Calculations with PET-OMAD-S in UPET were carried out for 10 crystals of three elements. The table gives the resulting density, maximum zone-centre phonon frequency without LO shift and minimum optical phonon frequency.

\begin{tabular}{lrrrr}
\hline
crystal & structure & density (g/cm³) & max. phonon at Γ, no LO shift (cm⁻¹) & min. optical phonon at Γ (cm⁻¹) \\
\hline
ZnGeTe2 & I4/mcm & 6.7 & 190.70 & -59.05 \\
LiZnSb & P4/nmm & 5.3 & 262.33 & -54.36 \\
In6SbP5 & Cm & 5.0 & 322.11 & 39.90 \\
Rb2TiCl6 & Fm-3m & 3.0 & 325.90 & 40.49 \\
Ga2InP3 & P3m1 & 4.4 & 360.37 & 50.46 \\
AlGa5As6 & Cm & 5.0 & 357.84 & 51.54 \\
K2MoO4 & spinel & 3.3 & 873.85 & 66.99 \\
PdWGe & P4/nmm & 12.8 & 233.57 & 74.46 \\
Si2SnC3 & P3m1 & 4.7 & 898.23 & 124.00 \\
ScNbSi2 & Pmc2\_1 & 5.0 & 423.45 & 139.23 \\
\hline
\end{tabular}

- Across the table, the density tends to decrease as the maximum zone-centre phonon frequency without LO shift increases, though not in every case.
- Not every pair follows the trend, however. Si2SnC3 has a higher maximum zone-centre phonon frequency without LO shift than Rb2TiCl6, with 898.23 cm⁻¹ compared with 325.90 cm⁻¹, but its density of 4.7 g/cm³ is higher than the 3.0 g/cm³ of Rb2TiCl6.
- The highest maximum zone-centre phonon frequency without LO shift in the table belongs to Si2SnC3 (898.23 cm⁻¹), the lowest to ZnGeTe2 (190.70 cm⁻¹).

The phonon frequencies are tabulated with imaginary values written as negative numbers, so any negative entry signals that the structure is not stable in this form.